The table lists the density and mean nearest-neighbour distance of 16 crystals that contain copper, as calculated with PBE in GPAW. The mean atomic mass in the table is not a result of the calculations but follows from the formula.

| crystal | structure | mean atomic mass (u) | density (g/cm³) | mean nearest-neighbour distance (Å) |
|---|---|---|---|---|
| LiMn4CuS8 | F-43m | 39.05 | 3.9 | 2.3111 |
| AlCuO2 | I-42d | 30.63 | 4.5 | 1.8785 |
| CuS | P6_3/mmc | 47.80 | 4.6 | 2.2145 |
| Al8CoCuRh2 | Cmmm | 45.35 | 4.6 | 2.5039 |
| Al3NiCu | P3m1 | 40.64 | 4.7 | 2.4478 |
| Cd3Cu3P4 | P-42m | 65.18 | 5.5 | 2.4632 |
| Cu3SbSe4 | I-42m | 78.54 | 5.6 | 2.4554 |
| InCuTe2 | P-4m2 | 108.39 | 5.8 | 2.6694 |
| Li2CuBi | Heusler | 71.60 | 6.8 | 2.8277 |
| CaLu2ZrCu4 | R-3m | 91.93 | 7.8 | 2.8270 |
| In3NiCu | P3m1 | 93.34 | 8.2 | 2.6646 |
| Cu3Ge | Cu3Au type | 65.82 | 8.4 | 2.6392 |
| In8CoCuPd2 | P422 | 104.49 | 8.5 | 2.7732 |
| InCu6Sn | P4/mmm | 76.85 | 8.8 | 2.7358 |
| CoNiCuPd | Pmm2 | 71.90 | 9.6 | 2.5155 |
| CuPt | R-3m | 129.31 | 15.3 | 2.6751 |

The highest density in the table is found for CuPt (15.3 g/cm³), the lowest for LiMn4CuS8 (3.9 g/cm³). A tendency is seen for the density to rise with the mean atomic mass: a higher mean atomic mass mostly goes with a higher density. An exception is found in InCuTe2 and CoNiCuPd: the mean atomic mass of InCuTe2 is higher (108.39 u against 71.90 u), yet its density is lower (5.8 g/cm³ against 9.6 g/cm³). The atoms of InCuTe2 take up more room than those of CoNiCuPd, with a volume per atom of 31.12 Å³ against 12.40 Å³. This is why InCuTe2 is the less dense of the two even though its atoms are heavier, density being the mean atomic mass divided by the volume per atom. A deviation of the same kind is observed for Cu3SbSe4 relative to Cu3Ge. The mean atomic mass of Cu3SbSe4 is higher, at 78.54 u against 65.82 u, but a lower density is obtained for it (5.6 g/cm³ against 8.4 g/cm³). Although the atoms of Cu3SbSe4 are heavier on average, its density is lower than that of Cu3Ge. The reason is that more room is taken up per atom in Cu3SbSe4, 23.49 Å³ compared with 13.00 Å³, and density is given by the mean atomic mass over the volume per atom. For the 3 entries that contain aluminium, the mean density comes to 4.6 g/cm³. The other entries give a mean of 7.6 g/cm³.